Calculated formation energy, density and mean nearest-neighbour distance for crystals that contain cobalt

This table covers 10 crystals that contain cobalt. Its columns hold the formation energy, density and mean nearest-neighbour distance, which we obtain from PBE calculations in VASP 6.6.1.

| crystal | structure | formation energy (eV/atom) | density (g/cm³) | mean nearest-neighbour distance (Å) |
|---|---|---|---|---|
| Co2Mo3Si3 | Cmcm | -0.388 | 7.7 | 2.33 |
| Fe4CoNi2Cu | P4/mmm | 0.021 | 8.4 | 2.52 |
| MnFe2Co2Ni | P4/mmm | -0.014 | 8.1 | 2.46 |
| LiCo6B4 | P-6m2 | -0.178 | 7.1 | 2.09 |
| Co3S4 | Fd-3m | -0.441 | 5.1 | 2.16 |
| FeCoPd | P3m1 | 0.075 | 9.4 | 2.50 |
| CrCoNi2B4 | Pm | -0.333 | 7.0 | 1.96 |
| ZrCoSi2 | Pmn2_1 | -0.657 | 6.0 | 2.44 |
| ScCo3P2 | P6/mmm | -0.768 | 6.3 | 2.35 |
| HfCoSb | half-Heusler | 0.250 | 9.6 | 2.72 |

- On the whole, the crystals with the higher density also have the larger mean nearest-neighbour distance.
- LiCo6B4 and ZrCoSi2 break the tendency. The density is higher for LiCo6B4 (7.1 g/cm³, against 6.0 g/cm³), while the mean nearest-neighbour distance is smaller for LiCo6B4 (2.09 Å, against 2.44 Å).
- The mean nearest-neighbour distance ranges from 1.96 Å for CrCoNi2B4 to 2.72 Å for HfCoSb.